# Crystals of space group Fm-3m, net spin moments per atom

This table lists the net spin moments per atom of 14 crystals of space group Fm-3m, which I calculated with WC in FLEUR. Before these calculations, the crystal structures were relaxed with PBE. The mean atomic mass is not a result of the calculations. It follows directly from each formula. These results do not establish that all of the crystals can be produced. Some of them have so far only been described on paper.

```
crystal,mean atomic mass (u),net moment per atom (μB)
Sr2CdReO6,56.99,0.1
Fe3Co,56.62,2.3
MnHg2ReO6,73.83,0.4
AlFe3,48.63,1.5
NaNdZr2O6,44.57,0.3
Fe3Si,48.91,1.2
Mg7Ti,27.25,0.2
CoPb2TeO6,69.69,0.3
Ba2ZnOsO6,62.63,0.2
Mg7Mn,28.13,0.5
FeNi7,58.34,0.9
Ba2CaIrO6,60.30,0.3
Ni7Cu,59.30,0.5
Rb2KCrF6,37.60,0.3
```

Across this table, the mean atomic mass shows no clear dependence on the net spin moment per atom. Of the crystals in the table, 4 contain iron. Their mean net spin moment per atom is 1.5 μB, while the others average 0.3 μB. In this table Fe3Co reaches the largest net spin moment per atom, 2.3 μB, while Sr2CdReO6 has the smallest net spin moment per atom, 0.1 μB.